The table below lists the volume per atom, density and band gap of 12 crystals that contain lead, calculated with MS-B86bl in VASP.

```
crystal,structure,volume per atom (Å³),density (g/cm³),band gap (eV)
PbSe,CsCl type,26.60,8.933,0.0
SnPbSe2,R3m,29.75,6.752,0.7
PbS,zinc blende,36.77,5.402,1.1
HgPb3S4,P-43m,33.97,5.808,0.2
HgPbS2,P-4m2,31.33,6.254,0.7
BaPbO3,cubic perovskite,16.43,7.935,0.0
MnCo2Pb,Heusler,13.98,11.283,0.0
SnPbTe2,R3m,34.53,6.987,0.3
SnPbTeSe,Pc,32.27,6.850,0.5
SiPb6O8,F-43m,20.77,7.460,2.4
Hg3PbS4,P-43m,28.86,6.741,0.7
SnPbTeSe,Pm,32.44,6.814,0.4
```

Volume per atom and density run roughly against each other: the crystals with a larger volume per atom mostly have a lower density. Exceptions exist, such as SnPbTe2 compared with HgPbS2. The volume per atom of SnPbTe2 (34.53 Å³) is larger than that of HgPbS2 (31.33 Å³), but its density (6.987 g/cm³) is higher than 6.254 g/cm³. The higher density of SnPbTe2 compared with HgPbS2 is due to its heavier atoms (145.28 u on average, against 117.98 u). This outweighs the larger volume per atom of SnPbTe2, because density is mean atomic mass over volume per atom. Of the crystals listed, 4 contain sulfur. Their mean volume per atom is 32.73 Å³, against 25.85 Å³ for the remainder. The smallest volume per atom is obtained for MnCo2Pb (13.98 Å³) and the largest volume per atom for PbS (36.77 Å³).